**Calculated values of ionisation energy, surface energy, electron affinity and minimum direct gap for films with (110) faces**

We calculated the ionisation energy, surface energy, electron affinity and minimum direct gap of 11 films with (110) faces with PBEsol as implemented in GPAW, and the values are collected in the table.

\begin{tabular}{lrrrrrr}
\hline
crystal & crystal structure & film & ionisation energy (eV) & surface energy (J/m²) & electron affinity (eV) & minimum direct gap (eV) \\
\hline
CsCl(110) & CsCl type & 17.2 Å & 5.448 & 0.166 & 0.9 & 4.51 \\
GaAgTe2(110) & I-42d & 11.1 Å & 5.174 & 0.345 & 3.9 & 1.24 \\
Nb2O5(110) & C2/m & 11.0 Å & 6.727 & 0.685 & 4.3 & 2.53 \\
CsLi2Cl3(110) & Cmcm & 21.9 Å & 6.958 & 0.090 & 1.6 & 5.33 \\
ZnGeP2(110) & I-42d & 7.7 Å & 5.306 & 0.874 & 4.7 & 1.04 \\
CdCN2(110) & I-42d & 3.4 Å & 5.468 & 0.284 & 2.9 & 3.16 \\
InBi(110) & zinc blende & 4.8 Å & 4.445 & 0.294 & 3.7 & 1.08 \\
GaB2As3(110) & Cmc2\_1 & 5.4 Å & 5.245 & 0.958 & 4.6 & 1.03 \\
CsI(110) & CsCl type & 12.7 Å & 4.972 & 0.129 & 1.5 & 3.48 \\
InN(110) & zinc blende & 14.1 Å & 5.255 & 1.470 & 4.9 & 0.32 \\
ZnCl2(110) & I-42d & 9.7 Å & 7.641 & 0.277 & 3.9 & 3.71 \\
\hline
\end{tabular}

When the crystals were compared pairwise, the one with the higher surface energy usually had the smaller minimum direct gap. The trend was broken by Nb2O5(110) and InBi(110): although the surface energy was higher for Nb2O5(110) (0.685 J/m²) than for InBi(110) (0.294 J/m²), the minimum direct gap of Nb2O5(110) was larger, at 2.53 eV against 1.08 eV. Grouping the crystals showed that the 3 that contain chlorine had an average minimum direct gap of 4.52 eV, while the remaining ones had an average of 1.74 eV.